Calculated change in volume per atom and distance to the site's neighbours of point defects in crystals that contain gallium

We begin with a table of 11 point defects in crystals that contain gallium and their change in volume per atom and distance to the site's neighbours. The values come from calculations with PBEsol, carried out in VASP.

| crystal | crystal structure | defect | change in volume (%) | mean distance to neighbours (Å) |
|---|---|---|---|---|
| AlGaO3 | R3c | 25% Ge | 4.394 | 2.0692 |
| GaInN2 | P3m1 | 12.5% O | 0.924 | 2.1129 |
| AlGa2P3 | P3m1 | 16.7% S | 0.237 | 2.3746 |
| Ga5As4P | R3m | Si-doped, cell of 40 atoms | 0.354 | 2.3823 |
| GaBAsP | R3m | Sn-doped, −1.2% biaxial strain in the (0001) plane, cell of 28 atoms | 1.491 | 2.4656 |
| Ga2AsP | P3m1 | Sn-doped, cell of 36 atoms | 2.030 | 2.5407 |
| Ga5BAs6 | Pmm2 | Sb-doped, cell of 24 atoms | 2.064 | 2.5747 |
| Zn2GaCuS4 | I-42m | 12.5% Br | 5.269 | 2.5941 |
| Ga4Sb3P | P-43m | 16.7% Sn | −0.106 | 2.5986 |
| GaInAsP | Cm | 25% Pb | 5.334 | 2.7341 |
| Ti3Ga | P6_3/mmc | In-doped, cell of 24 atoms | 1.903 | 2.8649 |

Of all the crystals listed, GaInAsP with 25% Pb has the largest change in volume per atom, at 5.334 %. The smallest change in volume per atom belongs to Ga4Sb3P with 16.7% Sn, at −0.106 %. For these crystals the distance to the site's neighbours does not follow the change in volume per atom in any clear way.